**Lattice parameter c, static permittivity, refractive index and lattice parameter b for a set of crystals of space group P2/c**

Listed below are 7 crystals of space group P2/c with their lattice parameter c, static permittivity, refractive index and lattice parameter b. These are calculated values, obtained with r2SCAN in the unnamed plane-wave code.

| crystal | c (Å) | static relative permittivity | long-wavelength refractive index | b (Å) |
|---|---|---|---|---|
| NbBiO4 | 5.379 | 62 | 2.51 | 5.6393 |
| NbInO4 | 5.154 | 20 | 2.20 | 5.7976 |
| ScNbO4 | 5.093 | 25 | 2.23 | 5.6883 |
| LuTaO4 | 5.233 | 18 | 2.10 | 5.4265 |
| TaInO4 | 5.168 | 17 | 2.12 | 5.7993 |
| GeSnO4 | 4.991 | 13 | 2.05 | 5.5153 |
| TaBiO4 | 5.394 | 49 | 2.39 | 5.6575 |

The refractive index and the static permittivity tend to rise together: crystals with a higher refractive index mostly show a higher static permittivity. For TaInO4 and LuTaO4 the tendency is reversed. The refractive index is 2.12 for TaInO4 and 2.10 for LuTaO4, while the static permittivity is 17 and 18, so that the static permittivity of TaInO4 is lower despite its higher refractive index.